# A table of mean nearest-neighbour distance and density for crystals that contain selenium

Below you will find 17 crystals that contain selenium. Their mean nearest-neighbour distance and density were calculated with LDA, and VASP 6.6.1 was the program used. The mean atomic mass in the table is not a calculated result. It follows directly from the chemical formula.

```json
[
  {"crystal": "HgSe", "structure": "wurtzite", "mean nearest-neighbour distance (Å)": 2.633, "density (g/cm³)": 8.232, "mean atomic mass (u)": 139.8},
  {"crystal": "Pb2SeS", "structure": "P-1", "mean nearest-neighbour distance (Å)": 2.952, "density (g/cm³)": 8.279, "mean atomic mass (u)": 131.4},
  {"crystal": "Hg2GeSe4", "structure": "Ama2", "mean nearest-neighbour distance (Å)": 2.467, "density (g/cm³)": 7.212, "mean atomic mass (u)": 112.8},
  {"crystal": "GaTlSe2", "structure": "I4/mcm", "mean nearest-neighbour distance (Å)": 2.607, "density (g/cm³)": 7.391, "mean atomic mass (u)": 108.0},
  {"crystal": "BiSeCl", "structure": "Pnma", "mean nearest-neighbour distance (Å)": 2.806, "density (g/cm³)": 6.838, "mean atomic mass (u)": 107.8},
  {"crystal": "GaIn3Te2Se2", "structure": "P3m1", "mean nearest-neighbour distance (Å)": 2.644, "density (g/cm³)": 5.779, "mean atomic mass (u)": 103.4},
  {"crystal": "RbLaSe2", "structure": "R-3m", "mean nearest-neighbour distance (Å)": 3.084, "density (g/cm³)": 4.975, "mean atomic mass (u)": 95.6},
  {"crystal": "ZrSnSe4", "structure": "P2/m", "mean nearest-neighbour distance (Å)": 2.675, "density (g/cm³)": 5.971, "mean atomic mass (u)": 87.6},
  {"crystal": "La2ScFeSe6", "structure": "P4/mmm", "mean nearest-neighbour distance (Å)": 2.566, "density (g/cm³)": 6.192, "mean atomic mass (u)": 85.2},
  {"crystal": "Zn2InAgSe4", "structure": "Pm", "mean nearest-neighbour distance (Å)": 2.444, "density (g/cm³)": 5.779, "mean atomic mass (u)": 83.7},
  {"crystal": "Sb2Se2O", "structure": "P4/nmm", "mean nearest-neighbour distance (Å)": 2.493, "density (g/cm³)": 6.522, "mean atomic mass (u)": 83.5},
  {"crystal": "TiSnSe4", "structure": "P2/m", "mean nearest-neighbour distance (Å)": 2.566, "density (g/cm³)": 5.900, "mean atomic mass (u)": 80.4},
  {"crystal": "SiSnSe4", "structure": "P-3m1", "mean nearest-neighbour distance (Å)": 2.535, "density (g/cm³)": 3.024, "mean atomic mass (u)": 77.1},
  {"crystal": "Zr2Ge2SeS", "structure": "P4mm", "mean nearest-neighbour distance (Å)": 2.661, "density (g/cm³)": 6.875, "mean atomic mass (u)": 73.1},
  {"crystal": "In4SeS5", "structure": "C2", "mean nearest-neighbour distance (Å)": 2.544, "density (g/cm³)": 5.268, "mean atomic mass (u)": 69.9},
  {"crystal": "MgZnCd4SeS5", "structure": "Pm", "mean nearest-neighbour distance (Å)": 2.424, "density (g/cm³)": 4.634, "mean atomic mass (u)": 64.9},
  {"crystal": "Al2SeS", "structure": "P3m1", "mean nearest-neighbour distance (Å)": 2.368, "density (g/cm³)": 3.055, "mean atomic mass (u)": 41.2}
]
```

A quick scan shows that the density ranges from 3.024 g/cm³ for SiSnSe4 up to 8.279 g/cm³ for Pb2SeS. As a general pattern, the density tends to be higher where the mean atomic mass is higher. Some crystals may not follow it.

Not every pair follows it. Compare RbLaSe2 and Zr2Ge2SeS: the mean atomic mass of RbLaSe2 is 95.6 u, that of Zr2Ge2SeS is 73.1 u, but for the density we find 4.975 g/cm³ for RbLaSe2 and 6.875 g/cm³ for Zr2Ge2SeS, so the density of RbLaSe2 is lower. The atoms of RbLaSe2 are heavier, yet RbLaSe2 is the less dense of the two. The reason is that they take up more room: 31.90 Å³ per atom against 17.66 Å³ for Zr2Ge2SeS. Density is mean atomic mass divided by volume per atom, so the extra volume more than makes up for the extra mass.